The values in the following table are formation energy, minimum optical phonon frequency, maximum zone-centre phonon frequency without LO shift and density of states near the Fermi level for 6 crystals of space group P-3m1 that contain tungsten, all computed with r2SCAN in the unnamed code.

| crystal | formation energy (eV/atom) | min. optical phonon at Γ (cm⁻¹) | max. phonon at Γ, no LO shift (cm⁻¹) | DOS within 0.2 eV of the Fermi level (states/eV per atom) |
|---|---|---|---|---|
| VWC2 | -0.1451 | 188.45 | 691.33 | 0.63 |
| TaWC2 | -0.1298 | 129.77 | 657.67 | 0.44 |
| WMo2 | -0.0038 | 182.32 | 241.82 | 0.49 |
| Al2W4CN | -0.0032 | 29.60 | 722.82 | 0.69 |
| W2Mo | -0.0003 | 164.31 | 232.22 | 0.44 |
| Ru2W | 0.2083 | -86.74 | 218.53 | 0.87 |

Al2W4CN has the highest maximum zone-centre phonon frequency without LO shift here, at 722.82 cm⁻¹, and Ru2W the lowest, at 218.53 cm⁻¹. On the whole, the maximum zone-centre phonon frequency without LO shift falls as the formation energy rises: where the formation energy is higher, the maximum zone-centre phonon frequency without LO shift is mostly lower. For Al2W4CN and TaWC2 the order is different: Al2W4CN has the higher formation energy (-0.0032 eV/atom versus -0.1298 eV/atom), while its maximum zone-centre phonon frequency without LO shift (722.82 cm⁻¹) is higher than that of TaWC2 (657.67 cm⁻¹). The 3 crystals that contain carbon have a mean maximum zone-centre phonon frequency without LO shift of 690.61 cm⁻¹, the others one of 230.86 cm⁻¹. Any negative value among the phonon frequencies below marks an imaginary frequency. Such a frequency tells us that the structure would not stay in this form.